### Distance to the site's neighbours, maximum gap near the Fermi level, maximum atomic spin moment and change in volume per atom of lead-doped crystals from calculation

Covered here: 10 lead-doped crystals, each with its distance to the site's neighbours, maximum gap near the Fermi level, maximum atomic spin moment and change in volume per atom as calculated by PBEsol in VASP.

```
crystal	crystal structure	defect	mean distance to neighbours (Å)	max. gap near the Fermi level (eV)	max. spin moment of an atom (μB)	change in volume (%)
NaBr	rock salt	Pb-doped, cell of 32 atoms	3.1268	3.909	0.241	3.435
LiAlS2	R3m	Pb-doped, cell of 28 atoms	2.7584	1.685	0.242	3.734
LaFeBi2O6	R3	Pb-doped, cell of 40 atoms	2.5553	0.275	3.933	-0.513
NaF	rock salt	Pb-doped, cell of 32 atoms	2.5303	4.860	0.238	6.784
CuCrO2	C2/m	Pb-doped, cell of 32 atoms	2.3371	0.580	2.709	7.193
YAl5N6	P3m1	Pb-doped, cell of 36 atoms	2.3051	0.826	0.174	3.285
GaAlN2	R3m	Pb-doped, cell of 28 atoms	2.2575	1.520	0.137	4.665
ScAl4InN6	Cm	Pb-doped, cell of 36 atoms	2.2527	1.907	0.139	3.850
AlN	R3m	Pb-doped, +2.25% biaxial strain in the (111) plane, cell of 32 atoms	2.2521	2.120	0.141	1.768
K2Al2Sb2O7	P-3m1	Pb-doped, cell of 26 atoms	2.0977	2.760	0.173	1.596
```

Sorting by maximum atomic spin moment shows a tendency: the larger the maximum atomic spin moment, the larger the distance to the site's neighbours, with some departures. Consider Pb-doped K2Al2Sb2O7 and Pb-doped GaAlN2. Although the maximum atomic spin moment of Pb-doped K2Al2Sb2O7 is larger (0.173 μB against 0.137 μB), its distance to the site's neighbours is smaller: 2.0977 Å against 2.2575 Å.

At 3.1268 Å, the distance to the site's neighbours of Pb-doped NaBr is the largest listed. Pb-doped K2Al2Sb2O7 sits at the other end with 2.0977 Å. The 6 crystals that contain aluminium have a mean distance to the site's neighbours of 2.3206 Å, the others one of 2.6374 Å.